**Table of degrees of spin polarisation near the Fermi level for crystals of space group Pmmm that contain platinum**

For this report I calculated the degrees of spin polarisation near the Fermi level of 15 crystals of space group Pmmm that contain platinum with PBE, using FLEUR, and the results are collected in the table. The atomic positions and cell shapes come from a relaxation that I had done before with PBEsol. The mean atomic mass in the table is not a result of my calculations. It follows directly from the formula of each crystal.

| crystal | mean atomic mass (u) | degree of spin polarisation (%) |
|---|---|---|
| CoNiPt2 | 127 | 51 |
| Ni3Pd2Pt3 | 122 | 45 |
| MnPd2Pt2Ru3 | 120 | 21 |
| FePd2Pt | 116 | 31 |
| Fe2Ni3Pt3 | 109 | 52 |
| Mn2Ni3Pt3 | 109 | 16 |
| MnFePd5Pt | 105 | 10 |
| CoNiPtRu | 103 | 7 |
| FeNi2Pt | 92 | 56 |
| MnCo2Pt | 92 | 3 |
| Fe2CoPt | 91 | 55 |
| Fe2NiPt | 91 | 41 |
| MnNi5CuPt | 76 | 30 |
| MnFeNi5Pt | 75 | 35 |
| Mn2Ni5Pt | 75 | 14 |

As far as this table shows, the mean atomic mass does not follow the degree of spin polarisation near the Fermi level in any obvious way.